Bulk moduli across crystals of two elements

For 10 crystals of two elements, LDA calculations in the unnamed code yield the bulk moduli shown in the table. The mean atomic mass column reflects the formula of each crystal, not a computed value.

```
crystal	structure	mean atomic mass (u)	bulk modulus (GPa)
BSi	P6_3mc	19	129
FeAl	CsCl type	41	207
Mg2Rh	I4/mmm	51	64
GaAs	P4/mmm	72	77
Ni3Sn	Pmmn	74	209
MnPd	CsCl type	81	170
Cu2Sb	P4/nmm	83	119
TaSb2	C2/m	141	117
AuCd	CsCl type	155	133
TePt	R-3m	161	71
```

At 209 GPa, the bulk modulus of Ni3Sn is the highest in the set. Mg2Rh has the lowest, 64 GPa. The mean atomic mass gives no useful indication of the bulk modulus here.